## Computed values for crystals of three elements: refractive index at 589 nm, density and mean nearest-neighbour distance

The table summarizes r2SCAN+D3(BJ) results from VASP for the refractive index at 589 nm, density and mean nearest-neighbour distance of 10 crystals of three elements. Only the mean atomic mass is not computed here. It is fixed by the formula of each crystal.

```
crystal   structure  mean atomic mass (u)  refractive index at 589 nm  density (g/cm³)  mean nearest-neighbour distance (Å)
Hg4Se3S          Cc                   134                         3.6              8.4                                2.467
Hg4Se3S         P-1                   134                         3.4              8.3                                2.457
Al7InAs8      P-3m1                    56                         5.1              5.1                                2.603
NbInF8         Amm2                    36                         1.7              4.9                                1.975
Zr2PtS6       P-31m                    63                         3.7              4.8                                2.457
CdCN2          R-3m                    38                         2.1              4.8                                1.514
Mg2ZnAs2       P3m1                    53                         4.0              4.5                                2.592
ScNbF8         Amm2                    29                         1.7              4.1                                1.953
NbAlF8         Amm2                    27                         1.6              3.5                                1.763
Al7InP8       P-3m1                    34                         5.0              3.5                                2.497
```

There is a general trend for the mean nearest-neighbour distance to be larger where the refractive index at 589 nm is higher. Not every crystal follows this pattern. Compare CdCN2 and NbInF8, whose refractive index at 589 nm values are 2.1 and 1.7, respectively. Although the refractive index at 589 nm of CdCN2 is higher, its mean nearest-neighbour distance (1.514 Å) is smaller than that of NbInF8 (1.975 Å). The mean refractive index at 589 nm is 1.7 among the 3 crystals that contain niobium and 3.8 among the rest. Of all entries, Al7InAs8 shows the highest refractive index at 589 nm, 5.1, and NbAlF8 the lowest, 1.6.